For 9 point defects in crystals that contain tin, the distance to the site's neighbours and density of states near the Fermi level given here were computed with r2SCAN, using VASP 6.6.1.

| crystal | crystal structure | defect | mean distance to neighbours (Å) | DOS within 0.4 eV of the Fermi level (states/eV per atom) |
|---|---|---|---|---|
| Nb2SnC | P6_3/mmc | 12.5% Sb | 3.1178 | 0.46 |
| ZrAg5Sn2 | Pmm2 | Bi-doped, cell of 32 atoms | 3.1282 | 0.40 |
| Zr2SnC | P6_3/mmc | 12.5% Ga | 3.2198 | 0.36 |
| KAu4Sn2 | I4/mcm | Na-doped, cell of 28 atoms | 3.3512 | 0.34 |
| NbSnS2 | P6_3/mmc | Mn-doped, cell of 32 atoms | 2.6094 | 0.33 |
| Au5Sn | R32 | 20% Pd | 2.9296 | 0.32 |
| Cu5AuSn2 | Amm2 | 25% As | 2.7655 | 0.27 |
| Cu5AgSn2 | Pmm2 | 25% Sb | 2.8617 | 0.23 |
| HfSnSe2S2 | – | 25% Sb, sheet | 2.6671 | 0.11 |

Of the crystals in the table, Na-doped KAu4Sn2 has the largest distance to the site's neighbours, at 3.3512 Å, and Mn-doped NbSnS2 has the smallest, at 2.6094 Å. Sorting the table by density of states near the Fermi level shows the distance to the site's neighbours changing in the same direction in most cases, if not in all. Among the crystals that break the pattern are Nb2SnC with 12.5% Sb and Na-doped KAu4Sn2, where a higher density of states near the Fermi level for Nb2SnC with 12.5% Sb (0.46 states/eV per atom against 0.34 states/eV per atom) goes with a smaller distance to the site's neighbours (3.1178 Å against 3.3512 Å).